We consider here 12 crystals that contain magnesium, whose volumes per atom were computed with PET-OMat-S+D3(BJ) in UPET and are listed in the table that follows. The mean atomic mass is not a result of the calculations but follows directly from the chemical formula.

```
crystal,structure,mean atomic mass (u),volume per atom (Å³)
MgCd6Hg5Te6S6,P31m,110.82,29.83
MgScSe2I,P2/m,70.82,26.68
Mg3Zn3Te2Se4,Cm,70.01,26.23
MgZn2TeSe2,P3m1,73.43,25.69
SrMg2As2,P-3m1,57.21,24.41
MgCdCl4,P2/m,46.42,23.74
MgCl2,Pmma,31.74,22.48
MgAu2F12,P-4m2,43.08,15.67
Mg2GeSnN4,Pc,37.00,12.90
CaMgF4,Cmc2_1,23.40,12.63
MgZnIn2Si2N6,P1,38.29,11.99
Mg2GeO4,spinel,26.46,10.16
```

The volume per atom and the mean atomic mass broadly rise together: where the one is larger, the other is usually higher as well. Compare MgCl2 with MgZnIn2Si2N6: the volume per atom is larger for MgCl2 (22.48 Å³, against 11.99 Å³), whereas the mean atomic mass is lower (31.74 u, against 38.29 u). The extremes of volume per atom are found in MgCd6Hg5Te6S6 (29.83 Å³) and Mg2GeO4 (10.16 Å³). If one separates the 3 crystals that contain tellurium from the others, the mean volume per atom is 27.25 Å³ in the first group and 17.85 Å³ in the second.